### Calculated shear modulus, bulk modulus and lattice parameter a of crystals of space group Fmm2 that contain nitrogen

The following table gathers 9 crystals of space group Fmm2 that contain nitrogen, together with their shear modulus, bulk modulus and lattice parameter a as calculated at the MACE-MPA-0 level in MACE 0.3.16.

| crystal | shear modulus (GPa) | bulk modulus (GPa) | a (Å) |
|---|---|---|---|
| Ta2V2CN3 | 116.85 | 292.89 | 5.55 |
| Ti2W2C3N | 132.29 | 330.99 | 5.55 |
| TaNb7N8 | 176.09 | 406.89 | 5.92 |
| WMo3N4 | 214.44 | 420.15 | 5.64 |
| Nb4CN3 | 138.88 | 359.52 | 5.78 |
| ZrHf6TaN8 | 149.48 | 271.92 | 6.28 |
| Ta5V3N8 | 131.29 | 317.95 | 5.60 |
| Hf3Nb5N8 | 167.82 | 326.38 | 6.14 |
| Ta2V2C3N | 104.50 | 291.29 | 5.54 |

On the whole, the lattice parameter a rises along with the shear modulus: where the shear modulus is higher, the lattice parameter a is usually larger too. Not every pair follows the trend. Compare WMo3N4 and ZrHf6TaN8: the shear modulus is 214.44 GPa for WMo3N4 and 149.48 GPa for ZrHf6TaN8, while the lattice parameter a is 5.64 Å and 6.28 Å, so here the lattice parameter a is smaller for the crystal whose shear modulus is higher. If we split the table into the 3 crystals that contain vanadium and the remaining ones, the mean shear modulus is 117.55 GPa for the first group and 163.17 GPa for the second. The shear modulus is highest for WMo3N4, at 214.44 GPa, and lowest for Ta2V2C3N, at 104.50 GPa.